The electronic permittivity and band gap of crystals that contain germanium

For 15 crystals that contain germanium, the electronic permittivity and band gap were calculated with r2SCAN+D3(BJ)-ATM, using the unnamed plane-wave code. The table collects the results.

```
crystal,structure,electronic relative permittivity,band gap (eV)
Zn2SiGeP4,I-4,9.990,1.383
GeSnS4,I4_1/a,5.591,1.412
GeS2,P4_2/nmc,5.534,1.541
CdGeO3,R-3,4.181,2.361
Si2GeN4,Imma,5.326,2.509
GeO2,rutile,3.991,2.579
Ge3N4,Fd-3m,6.266,2.709
TiGeO4,I-4m2,4.848,2.829
MgGeN2,I-42d,4.707,3.240
ZnGeO3,R-3,3.998,3.243
MgGeO3,Cmcm,3.636,3.747
HfGeO4,F-43m,2.213,5.192
SiGeO4,P1,2.151,5.199
Zr2SiGeO8,I-4m2,4.008,5.265
Si3GeO8,P1,2.060,5.782
```

The band gap ranges from 1.383 eV for Zn2SiGeP4 to 5.782 eV for Si3GeO8. The band gap and the electronic permittivity tend to move in opposite directions: a larger band gap usually comes with a lower electronic permittivity. The tendency does not hold for Ge3N4 and CdGeO3. The band gap of Ge3N4 is larger (2.709 eV against 2.361 eV), but its electronic permittivity is higher (6.266 against 4.181). The trend also fails for MgGeN2 relative to GeO2. Although its band gap is larger (3.240 eV versus 2.579 eV), MgGeN2 has an electronic permittivity of 4.707, which is higher than the 3.991 of GeO2. Averaged over the 9 crystals that contain oxygen, the band gap is 4.022 eV. For the remaining crystals it is 2.132 eV.